For 10 crystals of space group C2/m that contain iodine, the mean nearest-neighbour distance, band gap and density given here were calculated with LDA, using CP2K.

```
crystal    mean nearest-neighbour distance (Å)  band gap (eV)  density (g/cm³)
InCuI4                                   2.833            0.0              6.0
MnSbSe2I                                 2.646            0.4              6.1
CdSnI4                                   3.010            1.5              5.6
Ca6As2PI3                                2.941            1.4              3.9
Sb4As3I3                                 2.794            0.0              6.2
YCI                                      2.218            0.0              5.5
Bi4SbIO4                                 2.494            0.0              9.4
CdSnI2Br2                                2.876            1.6              5.3
GaCuI4                                   2.772            0.0              5.9
MnI2                                     2.830            1.2              5.5
```

Although their mean nearest-neighbour distances are close (2.833 Å for InCuI4, 2.830 Å for MnI2), the band gaps of InCuI4 and MnI2 differ clearly: 0.0 eV against 1.2 eV. As a rule, though with some exceptions, the crystals with the larger mean nearest-neighbour distances also have the larger band gaps. Not every pair follows the pattern. For InCuI4 and MnSbSe2I, the mean nearest-neighbour distances are 2.833 Å and 2.646 Å, so InCuI4 has the larger mean nearest-neighbour distance, yet the band gaps are 0.0 eV and 0.4 eV, and the band gap of InCuI4 is the smaller one. Among the 3 crystals that contain antimony, the band gap averages 0.1 eV, while the others average 0.8 eV.